Listed here are 13 crystals of 5 elements together with their Debye temperature, formation energy, Poisson's ratio and shear modulus. All values were obtained from PET-MAD-S 1.6 calculations carried out in UPET. Calculations of this kind do not show whether all of these crystals can be made, and some of them exist only on paper.

| crystal | elastic Debye temperature (K) | formation energy (eV/atom) | Poisson's ratio | shear modulus (GPa) |
|---|---|---|---|---|
| Mg3ZnSi2Sn2N8 (C2) | 623.1 | -0.8184 | 0.264 | 87 |
| Al5GaSbAs3P2 (Cm) | 380.3 | -0.5181 | 0.256 | 39 |
| Al3Ga2InAs3P3 (Cm) | 370.9 | -0.5457 | 0.258 | 40 |
| Y6AlGaCd2S14 (P3) | 338.6 | -1.8497 | 0.251 | 34 |
| Zn2Cu2SiSn3P8 (C2) | 334.3 | -0.1686 | 0.300 | 34 |
| BaSrZn2N2F2 (P4mm) | 287.9 | -1.7690 | 0.354 | 26 |
| AlIn5SbAs3P2 (P1) | 258.1 | -0.3691 | 0.294 | 28 |
| CdCu2SnSe2S2 (Amm2) | 241.6 | -0.5006 | 0.342 | 22 |
| MgZnCd2TeS3 (Pm) | 228.3 | -0.9717 | 0.356 | 18 |
| Ba4LiAuPt2As4 (Imm2) | 222.0 | -1.1312 | 0.272 | 30 |
| ZrZnCu2Se3S (P1) | 216.9 | -0.8154 | 0.383 | 17 |
| Zn3Cd3Te4SeS (Pm) | 200.0 | -0.6333 | 0.319 | 19 |
| CaMgInAgSe4 (I-4) | 163.7 | -1.1225 | 0.395 | 10 |

Knowing the shear modulus of a crystal in this table gives little indication of its formation energy. At -0.1686 eV/atom, Zn2Cu2SiSn3P8 has the highest formation energy in the table, and Y6AlGaCd2S14, at -1.8497 eV/atom, has the lowest. Separating the 4 crystals that contain phosphorus from the rest gives mean formation energy values of -0.4004 eV/atom and -1.0680 eV/atom respectively.